# Young's modulus and c-axis product of resistivity and mean free path computed for crystals that contain cobalt

12 crystals that contain cobalt were calculated with PBEsol in VASP 6.6.1. The table gives their Young's modulus and c-axis product of resistivity and mean free path.

```
crystal            Young's modulus (GPa)  c-axis product of resistivity and mean free path (×10⁻¹⁶ Ω m²)
CoNiSi2 (P4/mmm)                  126.31                                                            10.5
CoAuSn2 (P-3m1)                   126.88                                                            23.2
LaCo2Si2 (I4/mmm)                 198.23                                                             9.0
TaAlCoCu (P4mm)                   221.78                                                            27.4
Co3Cu (P4/mmm)                    238.23                                                             8.0
TaAlCoPt (P4mm)                   284.35                                                            18.6
Ta2Al3Co (R-3m)                   292.39                                                            11.8
TaAlCoIr (P4mm)                   298.00                                                             9.0
AlCo2Ir (P4/mmm)                  314.13                                                            10.2
NbCo2Ru (P4/mmm)                  349.43                                                             5.7
TaCoRu2 (P4/mmm)                  358.25                                                             6.0
MnFe2Co (P3m1)                    448.88                                                             4.6
```

Where the c-axis product of resistivity and mean free path is larger, the Young's modulus is usually lower. Counterexample: Ta2Al3Co, c-axis product of resistivity and mean free path 11.8 ×10⁻¹⁶ Ω m², Young's modulus 292.39 GPa, against LaCo2Si2, c-axis product of resistivity and mean free path 9.0 ×10⁻¹⁶ Ω m², Young's modulus 198.23 GPa. The c-axis product of resistivity and mean free path is larger for Ta2Al3Co, the Young's modulus higher. Of all entries, TaAlCoCu reaches the largest c-axis product of resistivity and mean free path (27.4 ×10⁻¹⁶ Ω m²), while MnFe2Co has the smallest (4.6 ×10⁻¹⁶ Ω m²).